This table covers 10 crystals of three elements. It shows maximum atomic spin moments. These were computed with PBEsol, using SIESTA 5.4.2. The atomic positions and cells were first relaxed with PBE. The mean atomic mass is not a calculated result. It follows from the formula.

| crystal | max. spin moment of an atom (μB) | mean atomic mass (u) |
|---|---|---|
| MgNiO2 (R-3m) | 1.54 | 29 |
| Co4NiCu (Cm) | 1.65 | 60 |
| Mn3SnN (R-3m) | 2.69 | 60 |
| MnCoGe (P6_3/mmc) | 2.79 | 62 |
| TiV3O8 (Cmmm) | 0.99 | 27 |
| MnNi6Se8 (Fm-3m) | 3.06 | 69 |
| V3WO8 (Cmmm) | 1.54 | 39 |
| Fe2CoPd (Amm2) | 2.89 | 69 |
| ZrCo2H4 (I4_1/a) | 1.08 | 30 |
| TiFe2O4 (spinel) | 3.55 | 32 |

Compare maximum atomic spin moment and mean atomic mass. In most cases, the crystal with the larger maximum atomic spin moment also has the higher mean atomic mass. TiFe2O4 and MnCoGe are one exception. The maximum atomic spin moment of TiFe2O4 is larger (3.55 μB against 2.79 μB). But its mean atomic mass is lower (32 u against 62 u). Consider the 3 crystals that contain manganese. On average their maximum atomic spin moment is 2.85 μB. The remaining crystals average 1.89 μB. The maximum atomic spin moment ranges from 0.99 μB for TiV3O8 to 3.55 μB for TiFe2O4.